# Crystals that contain iodine: shortest interatomic distance and c/a ratio

This table brings together 7 crystals that contain iodine and reports their shortest interatomic distance and c/a ratio, which we compute with PBE+D3(BJ) in the unnamed plane-wave code.

| crystal | shortest distance (Å) | c/a |
|---|---|---|
| CrI3 (BiI3 type) | 2.71 | 2.86 |
| MgI2 (CdI2 type) | 2.91 | 1.66 |
| GeI2 (CdI2 type) | 3.00 | 1.62 |
| CdI2 (CdI2 type) | 3.00 | 1.61 |
| HgI2 (2H-MoS2 type) | 3.07 | 3.40 |
| PbI2 (CdI2 type) | 3.24 | 1.53 |
| PbI2 (2H-MoS2 type) | 3.26 | 3.38 |

- Across the table, the shortest interatomic distance and the c/a ratio appear unrelated.
- The shortest interatomic distance hardly separates PbI2 (CdI2 type) from PbI2 (2H-MoS2 type), at 3.24 Å and 3.26 Å, while the c/a ratio does, at 1.53 and 3.38.
- HgI2 has the largest c/a ratio in the table, 3.40, and PbI2 (CdI2 type) the smallest, 1.53.